Films that contain mercury, calculated electron affinity, ionisation energy and surface energy

Each row gives electron affinity, ionisation energy and surface energy for one of 10 films that contain mercury. The values come from PBEsol calculations in VASP.

```
crystal	crystal structure	film	electron affinity (eV)	ionisation energy (eV)	surface energy (J/m²)
CdHgSeS(11-20)	R3m	4.2 Å	4.09	5.6	0.230
Hg2SeS(010)	Cm	8.5 Å	4.65	5.5	0.169
HgGeSe2(100)	Pmn2_1	7.8 Å	5.01	5.4	0.333
Hg2TeS(11-20)	P3m1	8.8 Å	4.47	5.3	0.087
Cd2Hg3Te3Se2(100)	Imm2	4.5 Å	3.79	5.1	0.180
Hg2TeSe(11-20)	P3m1	11.2 Å	4.63	5.1	0.127
Cd2Hg3Te4Se(100)	Imm2	9.1 Å	4.25	5.1	0.208
Cd3Hg2Te5(100)	I-4m2	6.9 Å	4.02	5.1	0.250
Hg5Te4Se(010)	Cm	9.1 Å	4.37	5.0	0.169
MnHgTe2(11-20)	R3m	4.5 Å	4.40	4.5	0.251
```

The highest surface energy is found for HgGeSe2(100), with 0.333 J/m². The lowest is found for Hg2TeS(11-20), with 0.087 J/m². Knowing the surface energy of a crystal here says little about its electron affinity. Averaged over the 7 crystals that contain tellurium, the surface energy is 0.182 J/m². Over the remaining crystals it is 0.244 J/m².